13 films with (100) faces that contain sulfur, mean nearest-neighbour distance and surface energy. All values calculated with PET-OMAD-S in UPET.

```
crystal          crystal structure    film  mean nearest-neighbour distance (Å)  surface energy (J/m²)
Zn2CdSeS2(100)                Imm2   3.9 Å                                2.296                   0.35
La4S3N2(100)                  Pnnm  10.2 Å                                2.543                   0.63
KCu3S2(100)                   C2/m  19.8 Å                                2.364                   0.46
Zn3TeSeS(100)                 Imm2   4.0 Å                                2.336                   0.31
Pb5TeSe2S2(100)               I4mm   6.5 Å                                2.752                   0.50
MgCd4Se4S(100)                Imm2   8.5 Å                                2.536                   0.38
BaNiS2(100)                 P4/nmm   6.6 Å                                2.426                   0.72
Cd3TeSeS(100)                 Imm2   8.9 Å                                2.569                   0.30
Zn2HgSeS2(100)                Imm2   7.9 Å                                2.334                   0.33
Ti2SeS(100)                   Imm2   5.0 Å                                2.435                   1.42
Be2Cd3TeS4(100)              I-4m2   7.7 Å                                2.271                   0.32
KLiZnS2(100)                 I-4m2   7.8 Å                                2.476                   0.44
InBiS2(100)                 P2_1/m  12.5 Å                                2.596                   0.22
```

Mean nearest-neighbour distance: maximum 2.752 Å (Pb5TeSe2S2(100)), minimum 2.271 Å (Be2Cd3TeS4(100)). Sorting by mean nearest-neighbour distance gives no clear pattern in surface energy. For BaNiS2(100) and Ti2SeS(100), mean nearest-neighbour distance is almost the same (2.426 Å, 2.435 Å), while surface energy is clearly not (0.72 J/m², 1.42 J/m²).